This table contains calculated values of band gap, formation energy, effective hole mass and density for 7 crystals of space group R3m that contain oxygen. All calculations were done in GPAW 26.7.0 using r2SCAN.

<table>
<tr><th>crystal</th><th>band gap (eV)</th><th>formation energy (eV/atom)</th><th>hole mass (mₑ)</th><th>density (g/cm³)</th></tr>
<tr><td>RbClO3</td><td>5.583</td><td>-0.774</td><td>3.2</td><td>3.3</td></tr>
<tr><td>HfTiPb2O6</td><td>2.950</td><td>-2.628</td><td>0.7</td><td>9.1</td></tr>
<tr><td>NaPCO</td><td>2.905</td><td>-0.580</td><td>1.3</td><td>1.6</td></tr>
<tr><td>Ti3ZnCdO8</td><td>2.460</td><td>-2.631</td><td>2.0</td><td>4.8</td></tr>
<tr><td>AlBiO3</td><td>3.252</td><td>-2.234</td><td>1.4</td><td>8.3</td></tr>
<tr><td>KNO3</td><td>3.562</td><td>-1.052</td><td>3.5</td><td>2.2</td></tr>
<tr><td>KClO3</td><td>5.437</td><td>-0.763</td><td>2.5</td><td>2.5</td></tr>
</table>

The density is highest for HfTiPb2O6 (9.1 g/cm³) and lowest for NaPCO (1.6 g/cm³). Crystals with a higher formation energy mostly have a lower density.

RbClO3 has a higher formation energy than KNO3 (-0.774 eV/atom against -1.052 eV/atom), but its density is higher (3.3 g/cm³ against 2.2 g/cm³). For HfTiPb2O6 and Ti3ZnCdO8, the formation energy is nearly the same (-2.628 eV/atom, -2.631 eV/atom), whereas the density is 9.1 g/cm³ for HfTiPb2O6 and 4.8 g/cm³ for Ti3ZnCdO8.